The table below lists the density of states near the Fermi level and maximum atomic spin moment of 6 point defects in crystals that contain nickel, as calculated with PBE in SIESTA 5.4.2. The atomic positions and cell shapes had been optimized beforehand with LDA.

<table>
<tr><th>crystal</th><th>crystal structure</th><th>defect</th><th>DOS within 0.4 eV of the Fermi level (states/eV per atom)</th><th>max. spin moment of an atom (μB)</th></tr>
<tr><td>MnNiP</td><td>P-62m</td><td>Sb-doped, cell of 27 atoms</td><td>0.66</td><td>2.408</td></tr>
<tr><td>FeCoNi</td><td>Imm2</td><td>B interstitial, cell of 28 atoms</td><td>1.05</td><td>2.486</td></tr>
<tr><td>NiCu9Pt2</td><td>P4/mmm</td><td>5.56% Mn</td><td>0.40</td><td>3.577</td></tr>
<tr><td>NiPd</td><td>R-3m</td><td>12.5% Al</td><td>1.23</td><td>0.752</td></tr>
<tr><td>Co3Ni3Pt2</td><td>P-4m2</td><td>16.7% Cu, +0.8% biaxial strain in the (001) plane</td><td>1.16</td><td>1.759</td></tr>
<tr><td>Li2FeNiO4</td><td>I-4m2</td><td>Fe-on-Li antisite (site 1 of 2), cell of 32 atoms</td><td>0.60</td><td>2.657</td></tr>
</table>

Of all the entries, NiPd with 12.5% Al shows the highest density of states near the Fermi level (1.23 states/eV per atom) and NiCu9Pt2 with 5.56% Mn the lowest (0.40 states/eV per atom). As a rule, those crystals whose density of states near the Fermi level is higher have a maximum atomic spin moment that is smaller. Not every pair follows the trend. The B interstitial in FeCoNi, whose density of states near the Fermi level is higher than that of Sb-doped MnNiP (1.05 states/eV per atom versus 0.66 states/eV per atom), has a maximum atomic spin moment of 2.486 μB, which is larger than the 2.408 μB found for Sb-doped MnNiP.